## Computed electron mean free path at 300 K and elastic constant C33 of crystals that contain hafnium

For 10 crystals that contain hafnium I computed electron mean free path at 300 K and elastic constant C33 at the PBEsol level in the unnamed plane-wave code. The table gives the values.

```
crystal	structure	electron mean free path at 300 K (nm)	C33 (GPa)
Hf2TiC3	I4/mmm	17.57	540.9
YHfN2	R-3m	11.16	424.1
HfAlCoRh	P4mm	8.66	305.7
HfNiSi4	R-3m	6.62	293.6
Hf2TaNbC4	P4/mmm	6.60	664.0
HfTaNb2C4	I-4m2	4.86	712.0
HfNb2WN4	P-6m2	3.99	611.2
HfTi3CN3	P4mm	3.80	570.0
Hf2RuC	P6_3/mmc	3.45	388.8
Hf2Nb2C3	I4/mmm	2.90	478.3
```

The largest value of elastic constant C33 in this set, 712.0 GPa, is that of HfTaNb2C4. The smallest, 293.6 GPa, is that of HfNiSi4. The elastic constant C33 and the electron mean free path at 300 K do not appear to be related in any clear way here. I separated the 4 crystals that contain niobium from the rest. Their mean elastic constant C33 is 616.4 GPa, that of the rest 420.5 GPa.